**Table of mean nearest-neighbour distance and density for crystals of space group F-43m**

For 10 crystals of space group F-43m, we worked out the mean nearest-neighbour distance and density. The method was MACE-MPA-0+D3(BJ), and the program was MACE. The table shows the values.

<table>
<tr><th>crystal</th><th>mean nearest-neighbour distance (Å)</th><th>density (g/cm³)</th></tr>
<tr><td>TiSiO4</td><td>1.655</td><td>1.87</td></tr>
<tr><td>HfSiO4</td><td>1.680</td><td>3.22</td></tr>
<tr><td>ZrSiO4</td><td>1.688</td><td>2.12</td></tr>
<tr><td>HfGeO4</td><td>1.775</td><td>3.43</td></tr>
<tr><td>ZnWO4</td><td>1.828</td><td>3.21</td></tr>
<tr><td>SrMgHfTiO6</td><td>2.122</td><td>5.75</td></tr>
<tr><td>BaNaTiNbO6</td><td>2.154</td><td>5.16</td></tr>
<tr><td>KNaTaNbO6</td><td>2.161</td><td>5.61</td></tr>
<tr><td>SrEuZrHfO6</td><td>2.234</td><td>7.06</td></tr>
<tr><td>BaNaZrBiO6</td><td>2.267</td><td>6.25</td></tr>
</table>

In most cases, a higher density goes with a larger mean nearest-neighbour distance. There may be exceptions. Compare HfSiO4 with ZrSiO4. The density is higher for HfSiO4 (3.22 g/cm³) than for ZrSiO4 (2.12 g/cm³). But the mean nearest-neighbour distance of HfSiO4 (1.680 Å) is smaller than that of ZrSiO4 (1.688 Å). In the table, the mean nearest-neighbour distance ranges from 1.655 Å for TiSiO4 to 2.267 Å for BaNaZrBiO6. So BaNaZrBiO6 has the largest mean nearest-neighbour distance and TiSiO4 the smallest mean nearest-neighbour distance.